## Computed density and formation energy for a set of crystals of space group Pm

The table below lists the density and formation energy of 12 crystals of space group Pm. All values were calculated with PBE in VASP.

```
crystal       density (g/cm³)  formation energy (eV/atom)
LiZnBe2Al2               2.69                       0.222
Al4GaInB2P8              3.09                      -0.332
Si11Sn5                  3.79                       0.174
TaNb3As4O20              3.93                      -1.975
Al3GaSb2AsP              4.00                      -0.286
Cs3TlPb4Br12             5.03                      -1.307
InFeH2O4                 5.12                      -1.222
Nb3S2O2                  5.26                      -1.507
In8Sb5As3                5.38                      -0.143
AlGaSb2N4                5.47                      -0.105
TaNbTe5                  5.99                      -0.015
Ni2Pd2SiGe3              8.07                      -0.393
```

The highest density in the table belongs to Ni2Pd2SiGe3 (8.07 g/cm³), and the lowest belongs to LiZnBe2Al2 (2.69 g/cm³). The density does not follow the formation energy in any clear way across this set. Of the crystals in the table, 4 contain aluminium. Their mean density is 3.81 g/cm³, while the remaining crystals average 5.32 g/cm³.

As a rule, PBE produces slightly larger volumes than measured, and the densities come out correspondingly low.